For 12 crystals that contain palladium, we calculated the density of states near the Fermi level, density and mean nearest-neighbour distance with PBE+D3(BJ) as implemented in VASP. The mean atomic mass in the table is not a result of the calculations. It follows directly from the chemical formula.

\begin{tabular}{lrrrr}
\hline
crystal & mean atomic mass (u) & DOS within 0.2 eV of the Fermi level (states/eV per atom) & density (g/cm³) & mean nearest-neighbour distance (Å) \\
\hline
AlPd4RuI2 (I4/mmm) & 101 & 0.84 & 8.536 & 2.707 \\
VPd2Te4Se2 (P3m1) & 104 & 0.59 & 7.604 & 2.636 \\
PdAsSe (Immm) & 87 & 0.55 & 8.043 & 2.650 \\
Zr2AlPd3Cl2 (I-4m2) & 75 & 0.53 & 6.254 & 2.587 \\
PdPt3Te4 (Cm) & 150 & 0.51 & 11.225 & 2.604 \\
Hf2AlPd3Cl2 (I-4m2) & 97 & 0.44 & 8.168 & 2.573 \\
PdPtTe2Se2 (Pm) & 119 & 0.43 & 9.142 & 2.600 \\
PdTeS (P3m1) & 89 & 0.42 & 7.451 & 2.545 \\
AlPd3Bi2I2 (I-4m2) & 127 & 0.39 & 8.618 & 2.834 \\
PdS2 (CdI2 type) & 57 & 0.32 & 5.716 & 2.397 \\
TaNbPdSe6 (Cm) & 95 & 0.19 & 7.427 & 2.531 \\
Ta2PdSe6 (C2/m) & 105 & 0.16 & 8.138 & 2.532 \\
\hline
\end{tabular}

The density of states near the Fermi level mostly increases with the mean nearest-neighbour distance, so a larger mean nearest-neighbour distance usually means a higher density of states near the Fermi level. The tendency does not hold for AlPd3Bi2I2 and Zr2AlPd3Cl2. Although AlPd3Bi2I2 has a larger mean nearest-neighbour distance, 2.834 Å compared with 2.587 Å, its density of states near the Fermi level of 0.39 states/eV per atom is lower than the 0.53 states/eV per atom of Zr2AlPd3Cl2.